Here we collect 17 crystals that contain nitrogen. For each one the table gives the formation energy and volume per atom, calculated with MACE-MPA-0 using MACE 0.3.16.

| crystal | formation energy (eV/atom) | volume per atom (Å³) |
|---|---|---|
| Ni3N (P6_322) | 0.00 | 9.6 |
| Ti5CN4 (R-3m) | -1.62 | 9.7 |
| Zr2CN (P-3m1) | -1.34 | 12.7 |
| Si2GeN4 (I-42d) | -0.70 | 10.4 |
| Sc2In3B3N8 (Pm) | -0.44 | 11.4 |
| YSc3Al3N7 (I4mm) | -1.47 | 11.0 |
| Nb2CN (Pmm2) | -0.62 | 11.3 |
| Al3In5N8 (P3m1) | -0.43 | 14.0 |
| Ta2Cr3CN4 (P3m1) | -0.50 | 9.6 |
| VN (zinc blende) | -0.92 | 10.4 |
| KAuC2N2 (R-3) | -0.18 | 23.5 |
| ZrNbAlN3 (I4mm) | -1.18 | 10.9 |
| HfTiN2O (Cm) | -2.06 | 11.1 |
| Ti2BrN (Pmm2) | -0.81 | 14.4 |
| GaIn2N3 (Immm) | 0.20 | 11.9 |
| Sc2GaInN4 (I-4m2) | -0.86 | 11.5 |
| MgGeN2 (Pna2_1) | -0.65 | 12.2 |

Knowing the formation energy of one of these crystals tells you little about its volume per atom.